**Calculated mean nearest-neighbour distance and surface energy of films with (101) faces**

This table holds calculated mean nearest-neighbour distance and surface energy for 20 films with (101) faces. The method is PET-OMAD-S, the program UPET 0.3.1.

```
crystal,crystal structure,film,mean nearest-neighbour distance (Å),surface energy (J/m²)
RbInTe2(101),I4/mcm,8.5 Å,2.9592,0.32
AgAu(101),P4/mmm,14.1 Å,2.8493,0.99
PdPb2(101),I4/mcm,8.9 Å,2.8231,0.55
TiAl(101),P4/mmm,13.9 Å,2.7516,1.82
TiSb2(101),I4/mcm,4.3 Å,2.7481,1.01
RhPb2(101),I4/mcm,4.4 Å,2.7427,0.72
Ti5AlSb2(101),I4/mcm,11.5 Å,2.6928,1.65
Zr4AuP(101),P4/mcc,6.2 Å,2.6560,1.62
BaZn2As2(101),I4/mmm,7.8 Å,2.6379,0.59
YTi2Ga4(101),I4/mmm,8.3 Å,2.6316,1.37
BaRu2As2(101),I4/mmm,11.8 Å,2.5865,1.34
Ta2Si(101),I4/mcm,7.8 Å,2.5673,2.74
BaRh2As2(101),I4/mmm,3.8 Å,2.5432,1.02
TlCu2Se2(101),I4/mmm,7.3 Å,2.5175,0.35
TlNi2Se2(101),I4/mmm,7.3 Å,2.3984,0.42
Re2B(101),I4/mcm,8.7 Å,2.2695,3.38
Bi2SeO2(101),I4/mmm,3.7 Å,2.2668,0.43
CaWO4(101),I4_1/a,14.2 Å,1.8860,0.61
CuO(101),P4_2/mmc,7.6 Å,1.8481,0.71
NiO(101),P4_2/mmc,9.7 Å,1.8286,1.18
```

No clear link between mean nearest-neighbour distance and surface energy appears in these data. For BaRu2As2(101), mean nearest-neighbour distance 2.5865 Å and surface energy 1.34 J/m², for Ta2Si(101), 2.5673 Å and 2.74 J/m²: close in mean nearest-neighbour distance, clearly apart in surface energy.